### Computed maximum atomic spin moment and maximum shift of a host atom of point defects in crystals that contain antimony

The maximum atomic spin moment and maximum shift of a host atom given here for 9 point defects in crystals that contain antimony were obtained by calculation, using PBE as implemented in VASP.

```
crystal    crystal structure                                      defect  max. spin moment of an atom (μB)  max. shift of a host atom (Å)
InNi2SbO6                 R3         Sb-on-In antisite, cell of 40 atoms                             1.573                            0.0
Li2NbSbO6                 R3         Li-on-Nb antisite, cell of 40 atoms                             0.543                            0.4
AlBSbAs                  R3m            H interstitial, cell of 29 atoms                             0.223                            0.7
KSbP2S7                   C2                 P vacancy, cell of 32 atoms                             0.192                            2.5
Li5SbO5                 C2/m  Li vacancy (site 2 of 3), cell of 32 atoms                             0.119                            0.2
Al2SbAs                   Cm  Sb vacancy (site 1 of 2), cell of 31 atoms                             0.099                            0.7
Li3SbTe4               P-43m                Li vacancy, cell of 31 atoms                             0.090                            0.1
Al6SbAs5                P3m1  Al vacancy (site 4 of 6), cell of 35 atoms                             0.071                            0.6
Al4SbAs2P                 Pm  As vacancy (site 1 of 2), cell of 31 atoms                             0.044                            0.5
```

In this table, the maximum atomic spin moment and the maximum shift of a host atom show no clear relation to each other. The maximum shift of a host atom ranges from 0.0 Å for the Sb-on-In antisite in InNi2SbO6 to 2.5 Å for the P vacancy in KSbP2S7. For the 3 crystals in the table that contain oxygen, the maximum shift of a host atom averages 0.2 Å, while the remaining crystals average 0.8 Å.